Calculated values (PET-OMat-S, UPET) of the mean nearest-neighbour distance, density and shear modulus for 8 crystals of space group P2/m follow.

| crystal | mean nearest-neighbour distance (Å) | density (g/cm³) | shear modulus (GPa) |
|---|---|---|---|
| AlCo3Cu | 2.46 | 7.636 | 69 |
| Ni3Cu3Ir2 | 2.52 | 12.610 | 90 |
| ZrW2Mo | 2.77 | 13.406 | 72 |
| LiNiSe2S2 | 2.30 | 4.370 | 19 |
| Sc6AlInN8 | 2.21 | 4.788 | 128 |
| YScGaInN4 | 2.23 | 6.227 | 100 |
| HfTiNbWN4 | 2.19 | 10.868 | 113 |
| HfTiN2 | 2.17 | 9.825 | 142 |

Shear modulus and mean nearest-neighbour distance tend to move in opposite directions in this table. An exception: Ni3Cu3Ir2, with shear modulus 90 GPa, has a mean nearest-neighbour distance of 2.52 Å, while LiNiSe2S2, with shear modulus 19 GPa, has 2.30 Å. So Ni3Cu3Ir2 has the higher shear modulus, but its mean nearest-neighbour distance is larger. Shear modulus ranges from 19 GPa for LiNiSe2S2 to 142 GPa for HfTiN2.